### Table of elastic constant C11, elastic constant C33 and elastic constant C13 for crystals of space group R3m that contain carbon

This table covers 12 crystals of space group R3m that contain carbon. Its columns hold the elastic constant C11, elastic constant C33 and elastic constant C13, which we obtain from PET-MAD-S 1.6 calculations in UPET.

```json
[
  {"crystal": "HfTiC", "C11 (GPa)": 283.86, "C33 (GPa)": 249, "C13 (GPa)": 53.6},
  {"crystal": "SiC", "C11 (GPa)": 457.21, "C33 (GPa)": 505, "C13 (GPa)": 54.0},
  {"crystal": "ZrSi8SnC10", "C11 (GPa)": 392.61, "C33 (GPa)": 460, "C13 (GPa)": 65.3},
  {"crystal": "Y2Hf3PC4", "C11 (GPa)": 290.63, "C33 (GPa)": 269, "C13 (GPa)": 81.0},
  {"crystal": "VInC2", "C11 (GPa)": 229.49, "C33 (GPa)": 222, "C13 (GPa)": 93.6},
  {"crystal": "TiRuCN", "C11 (GPa)": 427.27, "C33 (GPa)": 286, "C13 (GPa)": 97.7},
  {"crystal": "Hf2Mo2C3", "C11 (GPa)": 378.27, "C33 (GPa)": 406, "C13 (GPa)": 141.8},
  {"crystal": "Ti2V2WC5", "C11 (GPa)": 470.44, "C33 (GPa)": 449, "C13 (GPa)": 160.6},
  {"crystal": "ZrMoCN", "C11 (GPa)": 420.27, "C33 (GPa)": 416, "C13 (GPa)": 182.2},
  {"crystal": "ZrNb3WC5", "C11 (GPa)": 486.04, "C33 (GPa)": 439, "C13 (GPa)": 189.7},
  {"crystal": "HfMoCN", "C11 (GPa)": 423.68, "C33 (GPa)": 413, "C13 (GPa)": 190.1},
  {"crystal": "TiMoCN", "C11 (GPa)": 425.45, "C33 (GPa)": 441, "C13 (GPa)": 205.9}
]
```

The elastic constant C11 ranges from 229.49 GPa for VInC2 to 486.04 GPa for ZrNb3WC5. On the whole, the crystals with the higher elastic constant C11 also have the higher elastic constant C33. The tendency fails for TiRuCN against ZrSi8SnC10: the elastic constant C11 of TiRuCN is higher (427.27 GPa versus 392.61 GPa), and still its elastic constant C33 is lower (286 GPa versus 460 GPa). Another exception appears when we compare ZrNb3WC5 with SiC. Although ZrNb3WC5 shows the higher elastic constant C11 (486.04 GPa against 457.21 GPa for SiC), its elastic constant C33 is lower, with 439 GPa against 505 GPa. For TiRuCN and TiMoCN, the elastic constant C11 is almost equal at 427.27 GPa and 425.45 GPa, whereas the elastic constant C33 comes to 286 GPa and 441 GPa. The series TiMoCN 425.45 GPa, ZrMoCN 420.27 GPa, HfMoCN 423.68 GPa changes one element down a group, and the elastic constant C11 goes up at some steps and down at others.